For 13 crystals that contain scandium, the formation energy and volume per atom have been calculated with PET-OMAD-S, using UPET. The results are collected in the table below.

| crystal | structure | formation energy (eV/atom) | volume per atom (Å³) |
|---|---|---|---|
| Sc4As3P | Pm-3m | -1.4451 | 19.4 |
| ScGa2In3N6 | Cm | -0.4515 | 13.9 |
| Li4Sc2TaNbS8 | C2/m | -1.4950 | 16.3 |
| Sc6GaInN8 | C2 | -1.5379 | 11.1 |
| La2ScIn9 | P-3m1 | -0.4257 | 24.6 |
| La2Sc2SiPb | I4mm | -0.5447 | 26.6 |
| YScAlN3 | I4mm | -1.5526 | 11.6 |
| Sc3Al2N5 | R-3m | -1.7471 | 10.0 |
| YSc4InN6 | Pm | -1.6469 | 11.9 |
| ScGaAg2 | Heusler | -0.3312 | 17.1 |
| Sc3AlC | Pm-3m | -0.6260 | 17.8 |
| ScAl3N4 | P3m1 | -1.4996 | 11.4 |
| Sc4AlInN6 | Pmmm | -1.5128 | 11.0 |

The volume per atom ranges from 10.0 Å³ for Sc3Al2N5 to 26.6 Å³ for La2Sc2SiPb. The table shows a tendency for formation energy and volume per atom to increase together, though not without exceptions.

One departure from the trend concerns ScGa2In3N6 and Sc4As3P. With a formation energy of -0.4515 eV/atom, ScGa2In3N6 lies above Sc4As3P at -1.4451 eV/atom, but its volume per atom, 13.9 Å³, is smaller than that of Sc4As3P, 19.4 Å³. A distinction can be drawn between the 7 crystals that contain nitrogen, with a mean volume per atom of 11.6 Å³, and the rest, with 20.3 Å³.